**Crystals of space group I4_1/amd: formation energy, density and volume per atom**

Listed below are 9 crystals of space group I4_1/amd with their formation energy, density and volume per atom, as obtained from LAK calculations in VASP 6.6.1.

| crystal | formation energy (eV/atom) | density (g/cm³) | volume per atom (Å³) |
|---|---|---|---|
| MoB2 | -0.257 | 7.4 | 8.85 |
| NbBiO4 | -2.213 | 6.3 | 16.19 |
| NaS4I | -0.163 | 2.5 | 30.39 |
| SbO2 | -1.323 | 5.5 | 15.55 |
| ThSiO4 | -3.733 | 6.6 | 13.69 |
| LiAlO2 | -2.972 | 3.5 | 7.80 |
| TiB2 | -1.058 | 4.5 | 8.60 |
| NbB2 | -0.720 | 6.8 | 9.38 |
| TaB2 | -0.618 | 12.1 | 9.29 |

No clear relation between the density and the volume per atom is seen in this table. Densities are derived by dividing the mean atomic mass by the volume per atom and multiplying by 1.6605, the mass being given in u, the volume in Å³ and the density in g/cm³.